Below are maximum zone-centre phonon frequency without LO shift, minimum optical phonon frequency and mean nearest-neighbour distance for 6 crystals that contain tantalum. The values were computed with PBE+D3(BJ), using VASP 6.6.1.

| crystal | structure | max. phonon at Γ, no LO shift (cm⁻¹) | min. optical phonon at Γ (cm⁻¹) | mean nearest-neighbour distance (Å) |
|---|---|---|---|---|
| TaBiC2 | R3m | 731.03 | 61 | 2.121 |
| TaInSe2S2 | Pm | 328.34 | -112 | 2.524 |
| TaPbPCl | P3m1 | 442.39 | 28 | 2.540 |
| TaSbBr8 | P2/m | 245.13 | -33 | 2.564 |
| HfTaSe4 | P-6m2 | 250.87 | 27 | 2.638 |
| TaAs2 | I4/mmm | 226.41 | 169 | 2.764 |

Crystals with a larger mean nearest-neighbour distance mostly have a lower maximum zone-centre phonon frequency without LO shift. TaPbPCl and TaInSe2S2 depart from this. The mean nearest-neighbour distance of TaPbPCl is larger (2.540 Å against 2.524 Å), but its maximum zone-centre phonon frequency without LO shift is higher (442.39 cm⁻¹ against 328.34 cm⁻¹). The mean nearest-neighbour distance of TaAs2, 2.764 Å, is the largest in the table. That of TaBiC2, 2.121 Å, is the smallest.

Sign convention: imaginary phonon frequencies are reported as negative. Their presence marks the structure as unstable in this form.